Computed values for crystals of two elements: Young's modulus, elastic constant C12, Poisson's ratio and longitudinal speed of sound

With r2SCAN+D4 in VASP, the Young's modulus, elastic constant C12, Poisson's ratio and longitudinal speed of sound were calculated for 12 crystals of two elements. The results are listed in the table.

```
crystal,Young's modulus (GPa),C12 (GPa),Poisson's ratio,longitudinal speed of sound (km/s)
Cu2O (Pn-3m),19.2,126,0.48,4.77
In2Au (antifluorite),62.2,60,0.36,3.20
MgS (zinc blende),57.0,55,0.35,6.58
Al2Au (antifluorite),122.6,101,0.33,4.87
ZnTe (zinc blende),60.3,41,0.30,3.79
CaTl (CsCl type),50.4,31,0.28,3.00
GaSb (zinc blende),79.8,39,0.25,4.16
LaSb (rock salt),83.7,16,0.25,4.04
AlN (zinc blende),334.2,166,0.24,10.95
BeS (zinc blende),170.5,67,0.22,9.02
BeTe (zinc blende),104.8,40,0.21,4.85
BeO (zinc blende),400.3,155,0.20,12.09
```

The Poisson's ratio ranges from 0.20 for BeO to 0.48 for Cu2O. On the whole, the Poisson's ratio is lower in crystals whose Young's modulus is higher. The trend is not without exceptions. In2Au is an exception. Its Young's modulus is higher than that of CaTl (62.2 GPa against 50.4 GPa). Yet its Poisson's ratio, 0.36, is higher than that of CaTl, 0.28. The same kind of deviation is also seen when Al2Au is compared with GaSb. A higher Young's modulus is computed for Al2Au (122.6 GPa against 79.8 GPa). Even so, a higher Poisson's ratio is computed for Al2Au (0.33) than for GaSb (0.25). A mean Poisson's ratio of 0.21 is obtained for the 3 crystals that contain beryllium. The remaining crystals give 0.32.